## Computed transverse speed of sound, band gap and Grüneisen parameter, crystals that contain sulfur

This table gives calculated transverse speed of sound, band gap and Grüneisen parameter of 11 crystals that contain sulfur. The calculations were done with PBE in Quantum ESPRESSO.

| crystal | structure | transverse speed of sound (km/s) | band gap (eV) | Grüneisen parameter at 300 K |
|---|---|---|---|---|
| Sc4SN3 | Pm-3m | 5.510 | 0.000 | 2.72 |
| CaMgS2 | P4/mmm | 4.096 | 2.137 | 2.29 |
| YS | rock salt | 3.028 | 0.000 | 1.89 |
| CaPbS2 | P4/mmm | 2.515 | 0.767 | 1.85 |
| MgS | rock salt | 4.453 | 2.758 | 1.72 |
| LaS | rock salt | 2.705 | 0.000 | 1.67 |
| BaS | rock salt | 2.410 | 2.222 | 1.55 |
| Sr2SeS | P4/mmm | 2.707 | 2.363 | 1.54 |
| CaS | rock salt | 3.914 | 2.383 | 1.51 |
| SrS | rock salt | 3.008 | 2.519 | 1.50 |
| BeS | wurtzite | 5.273 | 3.712 | 0.86 |

Across these crystals, the band gap varies without a clear dependence on the transverse speed of sound.